Formation energy, volume per atom and density for a set of crystals that contain molybdenum

Listed below are 9 crystals that contain molybdenum, each with its formation energy, volume per atom and density, all calculated with PBEsol as implemented in GPAW.

```
crystal                formation energy (eV/atom)  volume per atom (Å³)  density (g/cm³)
PtMo (Pmma)                               -0.3479                14.874           16.245
WMo (Amm2)                                -0.0039                15.508           14.980
GaAuMo2 (P4/mmm)                           0.1184                15.405           12.358
NiPtMo6 (P4/mmm)                          -0.0071                14.565           11.821
IrMoSi (half-Heusler)                     -0.2756                16.284           10.750
W3MoSi7Ge (Imm2)                          -0.4220                13.581            9.341
Al3CuIrMo3 (P3m1)                         -0.0818                15.445            8.393
Zr4W3MoSi8 (Pm)                           -0.4861                15.611            8.224
WMoSi4 (Pmmn)                             -0.5190                13.366            8.120
```

Of the crystals listed, PtMo has the highest density, at 16.245 g/cm³, and WMoSi4 the lowest density, at 8.120 g/cm³. The table shows a broad tendency for the formation energy to follow the density: where the density is higher, the formation energy is usually higher too. PtMo departs from this trend. Its density is higher than that of NiPtMo6 (16.245 g/cm³ against 11.821 g/cm³), yet its formation energy is lower (-0.3479 eV/atom against -0.0071 eV/atom). The 4 crystals that contain silicon have a mean density of 9.109 g/cm³, compared with 12.759 g/cm³ for the remainder.